Below are 17 crystals of space group Imm2. Their formation energy, density and mean nearest-neighbour distance were calculated with r2SCAN. The program was VASP. Note the difference between the columns. The mean atomic mass follows from the formula, not from the calculations.

| crystal | formation energy (eV/atom) | mean atomic mass (u) | density (g/cm³) | mean nearest-neighbour distance (Å) |
|---|---|---|---|---|
| Si4GeC5 | -0.2227 | 24.50 | 3.827 | 1.89 |
| HfSiO4 | -3.2995 | 45.10 | 3.204 | 1.69 |
| GaInCu2O4 | -1.4145 | 46.95 | 6.317 | 1.90 |
| BaSr3Ni4O8 | -2.0955 | 47.68 | 5.507 | 2.05 |
| Hf2Al3C2N3 | -1.1052 | 50.40 | 8.150 | 2.11 |
| ZrHfTi2NbN5 | -1.7974 | 52.84 | 8.162 | 2.18 |
| Al2InAs2N | -0.4422 | 55.44 | 4.687 | 2.26 |
| Al2InSbP2 | -0.4500 | 58.75 | 3.955 | 2.45 |
| In4Cu4SeS7 | -0.6328 | 63.55 | 4.884 | 2.36 |
| TiTaN2 | -1.4657 | 64.21 | 10.336 | 2.17 |
| GeSnC | 0.5992 | 67.78 | 6.472 | 2.16 |
| ZrHfPb2O6 | -2.8066 | 78.01 | 8.968 | 2.10 |
| Ti2W2CN | -0.6134 | 81.57 | 10.856 | 2.06 |
| Hf3Si3As8 | -0.2667 | 87.08 | 6.515 | 2.46 |
| In5As4P | -0.3863 | 90.48 | 5.380 | 2.61 |
| In5Sb3P2 | -0.2583 | 100.13 | 5.348 | 2.65 |
| SiPb2 | 0.3484 | 147.49 | 7.308 | 2.74 |

The mean nearest-neighbour distance ranges from 1.69 Å for HfSiO4 to 2.74 Å for SiPb2. Crystals with a higher mean atomic mass mostly have a larger mean nearest-neighbour distance as well. Not every pair follows the trend. For Ti2W2CN, the mean atomic mass is 81.57 u and the mean nearest-neighbour distance is 2.06 Å. For Al2InAs2N, they are 55.44 u and 2.26 Å. So Ti2W2CN has the higher mean atomic mass but the smaller mean nearest-neighbour distance.